## Summary of volume per atom and formation energy in crystals that contain aluminium

For 10 crystals that contain aluminium, we calculated the volume per atom and formation energy with PBEsol, using VASP, and collect the results here. The mean atomic mass is not a calculated result but follows from the formula.

```
crystal,structure,volume per atom (Å³),formation energy (eV/atom),mean atomic mass (u)
AlBP2,P-4m2,15.706,-0.25,24.93
Al3InN4,P6_3mc,11.572,-1.11,31.47
Ti3Al8Mo,Imm2,15.359,-0.37,37.95
Al8CoCu3,C2,14.165,-0.24,38.79
LiAlSe2,Pna2_1,23.012,-1.06,47.97
Al4BSbAs4,Imm2,21.925,-0.22,54.02
Al5Ga2InAs6N2,Pm,19.558,-0.40,54.17
AlIn5N6,P2/m,11.894,-0.04,57.09
ZrAlCu,Imma,15.888,-0.41,60.58
Al2CoIr,P2_1,12.956,-0.62,76.28
```

No clear link between mean atomic mass and formation energy appears in these data. The highest formation energy in the table belongs to AlIn5N6 (-0.04 eV/atom), the lowest to Al3InN4 (-1.11 eV/atom).